Band gap, mean nearest-neighbour distance and lattice parameter c for crystals of space group P2/m that contain selenium

Below are band gap, mean nearest-neighbour distance and lattice parameter c for 7 crystals of space group P2/m that contain selenium. The values were computed with r2SCAN, using GPAW. Whether each crystal can be synthesized is not established by these calculations, and some are known only on paper.

| crystal | band gap (eV) | mean nearest-neighbour distance (Å) | c (Å) |
|---|---|---|---|
| SnPb5Se6 | 0.254 | 3.06 | 10.64 |
| Sn3Pb5Se8 | 0.000 | 3.02 | 9.64 |
| Ge2Sn4Te3Se3 | 0.000 | 3.01 | 10.54 |
| NaSbTeSe | 0.742 | 3.00 | 7.76 |
| GaInTeSe | 0.000 | 2.88 | 10.30 |
| CaY2Se4 | 1.543 | 2.86 | 7.18 |
| MnGaSe2I | 0.694 | 2.61 | 8.01 |

Mean nearest-neighbour distance: maximum 3.06 Å (SnPb5Se6), minimum 2.61 Å (MnGaSe2I). As a tendency, mean nearest-neighbour distance is larger in crystals whose lattice parameter c is larger. Against the tendency: lattice parameter c 10.54 Å for Ge2Sn4Te3Se3 and 9.64 Å for Sn3Pb5Se8, mean nearest-neighbour distance 3.01 Å and 3.02 Å. The mean nearest-neighbour distance of Ge2Sn4Te3Se3 is thus smaller despite its larger lattice parameter c.